Crystals of two elements: maximum atomic spin moment and volume per atom

This table covers 10 crystals of two elements. For each, it gives the maximum atomic spin moment and volume per atom. We calculated them with r2SCAN in VASP.

```
crystal  structure  max. spin moment of an atom (μB)  volume per atom (Å³)
MnNi3       I4/mmm                             3.616                11.227
CrO       P4_2/mmc                             3.396                11.595
CoF3          R-3c                             3.252                11.576
NdB6         Pm-3m                             3.117                10.214
MnO2        P4_2nm                             2.695                 9.203
CoPt7        Fm-3m                             2.353                14.927
VCo      CsCl type                             1.513                12.057
NiPd     CsCl type                             0.922                12.968
Ag2Mo         Immm                             0.894                16.645
TiAl       WC type                             0.419                16.507
```

The maximum atomic spin moment is largest for MnNi3, at 3.616 μB. It is smallest for TiAl, at 0.419 μB. The maximum atomic spin moment tends to fall as the volume per atom rises. When the volume per atom is larger, the maximum atomic spin moment is mostly smaller. An exception is CrO. Its volume per atom of 11.595 Å³ is larger than the 9.203 Å³ of MnO2. Its maximum atomic spin moment of 3.396 μB is larger than the 2.695 μB of MnO2.